Lattice parameter a and density of crystals of space group Pa-3 that contain oxygen

We calculated the lattice parameter a and density of 7 crystals of space group Pa-3 that contain oxygen with PET-OMAD-S, running the calculations in UPET 0.3.1. The table gathers the results. Unlike the other values, the mean atomic mass is simply worked out from the formula of each crystal.

```
crystal  mean atomic mass (u)  a (Å)  density (g/cm³)
SiO2                    20.03   4.45            4.514
GeO2                    34.88   4.71            6.650
RuO2                    44.36   4.82            7.898
WO2                     71.95   4.95           11.831
SnO2                    50.24   5.11            7.501
HfO2                    70.16   5.13           10.357
PbO2                    79.73   5.39           10.146
```

For lattice parameter a, the table runs from 4.45 Å for SiO2 up to 5.39 Å for PbO2. There is a tendency here, though not a strict law. A higher mean atomic mass generally goes with a larger lattice parameter a. WO2 and SnO2 run against this tendency. WO2 has the higher mean atomic mass of the two (71.95 u and 50.24 u), while its lattice parameter a is smaller (4.95 Å and 5.11 Å).